## A computational survey of density and c-axis product of resistivity and mean free path in crystals of space group P4/mmm

The density and c-axis product of resistivity and mean free path of 6 crystals of space group P4/mmm were determined by PBEsol calculations in GPAW 26.7.0 and are presented below.

```
crystal  density (g/cm³)  c-axis product of resistivity and mean free path (×10⁻¹⁶ Ω m²)
AgPd                11.5                                                            11.6
Ta2IrW              18.9                                                            11.1
AlGaCo2              7.8                                                            18.2
AuPt                20.2                                                             9.2
HfNbC2              10.6                                                             9.0
AlGaNi2              7.5                                                             7.6
```

The density and the c-axis product of resistivity and mean free path do not appear to be correlated in any systematic way for these crystals.